### Calculated Young's modulus, volume per atom, maximum zone-centre phonon frequency without LO shift and bulk modulus for crystals of space group F-43m that contain silicon

The table below covers 10 crystals of space group F-43m that contain silicon. Its columns give the Young's modulus, volume per atom, maximum zone-centre phonon frequency without LO shift and bulk modulus. None of these values was measured. They come from PET-OMat-S calculations in UPET.

| crystal | Young's modulus (GPa) | volume per atom (Å³) | max. phonon at Γ, no LO shift (cm⁻¹) | bulk modulus (GPa) |
|---|---|---|---|---|
| SiGeO4 | 111.03 | 19.172 | 1129.24 | 126.9 |
| HfSiO4 | 61.00 | 23.341 | 1060.82 | 107.7 |
| ZrSiO4 | 56.65 | 23.758 | 1039.63 | 103.1 |
| Hf5SiN8 | 239.90 | 12.505 | 815.57 | 213.8 |
| SiGe5N8 | 409.13 | 9.918 | 814.19 | 220.6 |
| Zr5SiN8 | 243.66 | 12.868 | 779.73 | 206.4 |
| BeFeNiSi | 273.92 | 9.812 | 419.73 | 222.6 |
| MnAlCoSi | 248.70 | 11.174 | 361.23 | 201.1 |
| Ti2CoSi | 124.00 | 13.624 | 326.61 | 154.4 |
| CoW2Si | 155.10 | 13.960 | 256.27 | 242.9 |

In most cases a higher Young's modulus goes with a smaller volume per atom. Compare SiGe5N8 with BeFeNiSi. The Young's modulus is 409.13 GPa for SiGe5N8 and 273.92 GPa for BeFeNiSi. By the tendency, you would expect the opposite of what we find: the volume per atom of SiGe5N8 is larger, 9.918 Å³ against 9.812 Å³.